## Results for crystals of space group P4/mmm (maximum zone-centre phonon frequency without LO shift and volume per atom)

I calculated the maximum zone-centre phonon frequency without LO shift and volume per atom of 11 crystals of space group P4/mmm with PBEsol, using SIESTA, and the values are collected in the table below.

| crystal | max. phonon at Γ, no LO shift (cm⁻¹) | volume per atom (Å³) |
|---|---|---|
| CaMg2Pb | 209 | 27.3 |
| Li3La | 309 | 26.2 |
| AgHg2N | 569 | 23.7 |
| CuSnPF | 378 | 17.1 |
| AgPd2Sn | 172 | 16.6 |
| AgAuO | 451 | 15.7 |
| Nb2SiN | 516 | 13.7 |
| CaHf2PbO6 | 822 | 13.7 |
| Ba2GaSbO6 | 643 | 13.5 |
| Ba2TiNbO6 | 596 | 13.1 |
| TiNbPb2O6 | 636 | 12.7 |

The maximum zone-centre phonon frequency without LO shift ranges from 172 cm⁻¹ for AgPd2Sn up to 822 cm⁻¹ for CaHf2PbO6. I see a general trend: a higher maximum zone-centre phonon frequency without LO shift usually comes with a smaller volume per atom. An exception I noticed is CaHf2PbO6: its maximum zone-centre phonon frequency without LO shift of 822 cm⁻¹ is above the 596 cm⁻¹ of Ba2TiNbO6, but its volume per atom, 13.7 Å³, is larger than the 13.1 Å³ I get for Ba2TiNbO6.